Listed here are 11 crystals of space group Pnma with their band gaps. These are calculated values, obtained with r2SCAN in GPAW 26.7.0, not measurements. The mean atomic mass listed here follows from the formula alone and is not an output of the calculations.

```
crystal  band gap (eV)  mean atomic mass (u)
TaSi             0.000                   105
AlIr             0.000                   110
NiGe             0.000                    66
YNi              0.000                    74
BiSeBr           1.937                   123
ZnSnO3           2.014                    46
RbPbBr3          3.187                   106
CsCSN            4.745                    48
LaYO3            5.037                    55
CsClO3           6.111                    43
KClO3            6.120                    25
```

A mean band gap of 4.821 eV is found for the 4 crystals that contain oxygen, against 1.410 eV for all other crystals in the table. As a rule, crystals with a larger band gap have a lower mean atomic mass, though the tendency is not strict. One exception is RbPbBr3. Its band gap is larger than that of NiGe (3.187 eV against 0.000 eV), yet its mean atomic mass is higher (106 u against 66 u). Another case that does not follow the tendency involves BiSeBr and TaSi. With 1.937 eV, the band gap of BiSeBr is larger than the 0.000 eV of TaSi, while the mean atomic mass of BiSeBr is higher, 123 u against 105 u.